# Table of volume per atom and density for crystals that contain tungsten

This table gives volume per atom and density for 14 crystals that contain tungsten. The values are not measured. They were calculated with PBEsol, using VASP. Only the mean atomic mass does not come from the calculations. It is computed from the formula.

```
crystal	structure	volume per atom (Å³)	density (g/cm³)	mean atomic mass (u)
ReW3	R-3m	15.4	19.83	184.43
TaW	C2/m	16.6	18.29	182.39
NbW2Mo	P2/m	16.0	14.45	139.13
TiCuIrW	P4mm	14.2	14.30	121.87
AlRu8W3	R3m	14.6	13.13	115.59
WMo5C6	Amm2	10.2	9.98	61.30
Nb3VWC5	R3m	10.4	9.15	57.36
BaHfMnWO6	F-43m	12.4	8.72	65.06
Nb3Ni4WSi4	Pm	13.0	8.60	67.47
V3WP4	P-3m1	13.3	7.21	57.57
Ba2ZnWSe6	Fm-3m	25.3	6.55	99.77
Al3In3WO12	R3	11.0	6.39	42.17
CrWMo2B16	P-1	8.2	6.11	30.03
TiAl10W	P312	15.5	4.47	41.79
```

- Crystals with a higher density mostly have a higher mean atomic mass as well. This is a tendency, not a strict rule.
- Compare Nb3VWC5 and Ba2ZnWSe6. Nb3VWC5 has the higher density, 9.15 g/cm³ against 6.55 g/cm³. Its mean atomic mass, however, is lower: 57.36 u against 99.77 u.
- Why is Ba2ZnWSe6 less dense than Nb3VWC5? Its atoms take up more room, with a volume per atom of 25.3 Å³ compared with 10.4 Å³. Since density is the mean atomic mass divided by the volume per atom, this outweighs the heavier atoms of Ba2ZnWSe6.